Below are 6 crystals that contain iridium with their Drude plasma energy and volume per atom. Each value was computed in VASP 6.6.1 at the PBE level. The volumes here come from PBE. They are usually slightly larger than measured, so the densities are slightly low.

```
crystal,structure,Drude plasma energy (eV),volume per atom (Å³)
Ir3Ru,Cu3Au type,9.8,14.31
IrRu2,Immm,9.1,14.02
IrRu,P-3m1,7.7,14.15
IrRu,P-6m2,7.6,14.16
PtRhIr2,P4mm,7.5,14.66
Ag3Ir,Cu3Au type,5.5,16.76
```

A higher Drude plasma energy usually goes with a smaller volume per atom in this table. The trend fails for Ir3Ru against IrRu (P-3m1). Drude plasma energy: 9.8 eV and 7.7 eV. Volume per atom: 14.31 Å³ and 14.15 Å³. The volume per atom of Ir3Ru is larger despite the higher Drude plasma energy. Top of the range in volume per atom: Ag3Ir, 16.76 Å³. Bottom: IrRu2, 14.02 Å³.